Crystals of space group C2/m: Debye temperature and shear modulus

The Debye temperature and shear modulus of 9 crystals of space group C2/m were calculated with PET-MAD-S 1.6, using UPET 0.3.1, and are given in the table.

```
crystal   elastic Debye temperature (K)  shear modulus (GPa)
InCuTe2                             184                   19
AlGaSe3                             305                   33
Ge3SnS4                             313                   31
HfTa3C2                             392                  119
Si3Sn                               400                   43
Hf4Ta3C7                            495                  157
W3Si4Ge2                            523                  159
ScInN2                              616                  119
HfNb3N4                             653                  187
```

Crystals with a higher shear modulus mostly have a higher Debye temperature, with some exceptions. One exception: the shear modulus of Hf4Ta3C7 is higher than that of ScInN2, 157 GPa against 119 GPa, yet its Debye temperature, 495 K, is lower than 616 K. The highest Debye temperature belongs to HfNb3N4 (653 K), the lowest Debye temperature to InCuTe2 (184 K).